Calculated change in volume per atom and distance to the site's neighbours for point defects in crystals that contain selenium

Below are the change in volume per atom and distance to the site's neighbours for 8 point defects in crystals that contain selenium. All values were calculated with PBE+D3(BJ) using VASP 6.6.1.

| crystal | crystal structure | defect | change in volume (%) | mean distance to neighbours (Å) |
|---|---|---|---|---|
| WMoSe4 | Pmma | P-doped, cell of 24 atoms | -1.475 | 2.406 |
| W2SeS3 | P3m1 | 8.33% V | -0.752 | 2.408 |
| In4TeSe2S | P3m1 | P-doped, cell of 32 atoms | -2.439 | 2.519 |
| Hf3TeSe3S2 | P3m1 | P-doped, cell of 36 atoms | -1.012 | 2.554 |
| GaIn3Se2S2 | P3m1 | Br-doped, cell of 32 atoms | 0.959 | 2.725 |
| TaWSe4 | P-6m2 | Sb-doped, +0.5% biaxial strain in the (0001) plane, cell of 24 atoms | -1.353 | 2.740 |
| ZrSe2 | CdI2 type | 11.1% In, +1% biaxial strain in the (0001) plane | -0.737 | 2.771 |
| Mo2TeSe2S | P3m1 | 12.5% Sb | 3.533 | 2.822 |

Of all the crystals listed, Mo2TeSe2S with 12.5% Sb has the largest change in volume per atom (3.533 %) and P-doped In4TeSe2S the smallest (-2.439 %). A larger change in volume per atom mostly goes with a larger distance to the site's neighbours in this table. Compare W2SeS3 with 8.33% V with Sb-doped TaWSe4. The change in volume per atom of W2SeS3 with 8.33% V is larger (-0.752 % against -1.353 %), while its distance to the site's neighbours is smaller (2.408 Å against 2.740 Å).